Calculated density of states near the Fermi level, density and formation energy for crystals that contain palladium

Below are 15 crystals that contain palladium with their density of states near the Fermi level, density and formation energy. All values were calculated with r2SCAN using VASP 6.6.1.

```
crystal              DOS within 0.2 eV of the Fermi level (states/eV per atom)  density (g/cm³)  formation energy (eV/atom)
HfPdTe2S2 (P2/m)                                                         0.228            6.915                       -0.71
Co2CuPdO4 (P2/m)                                                         0.254            7.277                       -1.10
SrPd2 (cubic Laves)                                                      0.373            8.194                       -0.67
Pd3PtSi4 (R3)                                                            0.320            8.971                       -0.32
PdTe (rock salt)                                                         0.574            8.991                       -0.29
Pd4SiGe3 (I4mm)                                                          0.224            9.069                       -0.37
AgPd2Sn2 (P3m1)                                                          0.298            9.539                       -0.36
Pd4S (P-42_1c)                                                           0.507           10.174                       -0.22
CoPd (NiAs type)                                                         0.993           10.466                        0.09
InPd (CsCl type)                                                         0.318           10.478                       -0.56
Pd7Sb (Fm-3m)                                                            1.152           11.557                       -0.24
InAg2AuPd (R3m)                                                          0.297           11.751                       -0.09
InAuPdBi (F-43m)                                                         0.826           12.134                        0.13
PdWGe (P4/nmm)                                                           0.587           12.495                        0.06
CoPdPtRu (Pmmm)                                                          0.693           13.487                        0.07
```

CoPdPtRu has the highest density (13.487 g/cm³), while HfPdTe2S2 has the lowest density (6.915 g/cm³). The density and the formation energy broadly move together: crystals with a higher density generally have a higher formation energy. For InPd and PdTe the order is different: InPd has the higher density (10.478 g/cm³ versus 8.991 g/cm³), while its formation energy (-0.56 eV/atom) is lower than that of PdTe (-0.29 eV/atom). CoPd and InPd have nearly the same density (10.466 g/cm³ and 10.478 g/cm³) but clearly different formation energy: 0.09 eV/atom against -0.56 eV/atom.